Listed below are the elastic constant C33 and volume per atom of 14 crystals that contain indium. All values were calculated with PBEsol in VASP.

| crystal | structure | C33 (GPa) | volume per atom (Å³) |
|---|---|---|---|
| ScGaIn2O6 | P-6m2 | 262.6 | 12.190 |
| ScInO3 | R3c | 229.0 | 12.198 |
| YSc2InN4 | I4/mmm | 339.8 | 12.402 |
| Lu2InN3 | I4/mmm | 358.2 | 12.862 |
| YIn4N5 | I4/m | 265.8 | 12.940 |
| GaInN2 | I-42d | 206.4 | 13.275 |
| ScInN2 | P-6m2 | 250.6 | 13.941 |
| InB4Sb4P | I-4 | 173.4 | 18.768 |
| Ga2InAs3 | P3m1 | 127.6 | 24.541 |
| In2CuSbS2 | I-4m2 | 68.4 | 24.939 |
| Al2InSb2As | P3m1 | 102.9 | 28.897 |
| NaInTe2 | I4/mcm | 66.6 | 30.075 |
| AlGa2In2Sb5 | I-4m2 | 71.1 | 31.052 |
| AgInTe2 | P-4m2 | 56.2 | 33.014 |

As a tendency, a lower elastic constant C33 is found together with a larger volume per atom. Against this tendency, Lu2InN3 has a larger volume per atom than ScGaIn2O6 (12.862 Å³ and 12.190 Å³) and still a higher elastic constant C33 (358.2 GPa and 262.6 GPa).